# Calculated maximum zone-centre phonon frequency without LO shift and minimum optical phonon frequency for crystals that contain antimony

We use UPET to calculate, with PET-OMat-S, the maximum zone-centre phonon frequency without LO shift and minimum optical phonon frequency of 11 crystals that contain antimony. The table collects the results.

| crystal | structure | max. phonon at Γ, no LO shift (cm⁻¹) | min. optical phonon at Γ (cm⁻¹) |
|---|---|---|---|
| BaMnBiSb | I4/mmm | 189.5 | -58.80 |
| Ni4AgSn2Sb | I4/mmm | 208.8 | -91.94 |
| Na2Ca2SbAs | P4mm | 215.8 | -53.80 |
| MgZn5Sb4 | P-42m | 216.7 | -40.29 |
| Ba2TiMnSb4 | I-4m2 | 231.3 | -83.14 |
| Mn3Co2PtSb3 | P3m1 | 237.8 | 61.85 |
| Sr4NbSbS8 | C2/m | 347.2 | -154.85 |
| In4Sb3N | P-43m | 378.6 | 43.40 |
| Ga4Sb3N | P-43m | 402.0 | 67.63 |
| La2BeSb2Te | P-6m2 | 727.5 | 22.86 |
| Ca2ScSbO6 | P4/mmm | 778.6 | -106.97 |

Of all entries, Ga4Sb3N shows the highest minimum optical phonon frequency (67.63 cm⁻¹), while Sr4NbSbS8 shows the lowest minimum optical phonon frequency (-154.85 cm⁻¹). Across the table, the minimum optical phonon frequency and the maximum zone-centre phonon frequency without LO shift vary without a clear pattern between them. We write imaginary phonon frequencies here with a minus sign. Any such entry indicates that this form of the structure is unstable. Calculations of this kind do not tell us whether all of these crystals can be made. Some of them exist only on paper.